Calculations with SCAN in GPAW gave the volume per atom and density shown below for 11 crystals of two elements. The mean atomic mass is not a calculated result. It follows from the chemical formula.

| crystal | structure | mean atomic mass (u) | volume per atom (Å³) | density (g/cm³) |
|---|---|---|---|---|
| SiC | P6_3mc | 20.05 | 10.4 | 3.21 |
| BN | wurtzite | 12.41 | 5.8 | 3.52 |
| WCl6 | R-3 | 56.65 | 25.9 | 3.64 |
| ZnS | wurtzite | 48.72 | 19.4 | 4.17 |
| FeSi2 | P4/mmm | 37.34 | 12.2 | 5.07 |
| CdSe | wurtzite | 95.69 | 28.6 | 5.56 |
| SnSe2 | CdI2 type | 92.22 | 27.4 | 5.58 |
| ZnO | wurtzite | 40.69 | 11.7 | 5.76 |
| GaN | wurtzite | 41.87 | 11.7 | 5.95 |
| CuO | NiAs type | 39.77 | 9.3 | 7.07 |
| NbW | rock salt | 138.37 | 18.7 | 12.29 |

The volume per atom is largest for CdSe, at 28.6 Å³, and smallest for BN, at 5.8 Å³. The mean atomic mass and the volume per atom tend to rise together. Where the mean atomic mass is higher, the volume per atom is mostly larger. One exception is NbW against WCl6: NbW has the higher mean atomic mass (138.37 u against 56.65 u), yet its volume per atom is smaller (18.7 Å³ against 25.9 Å³).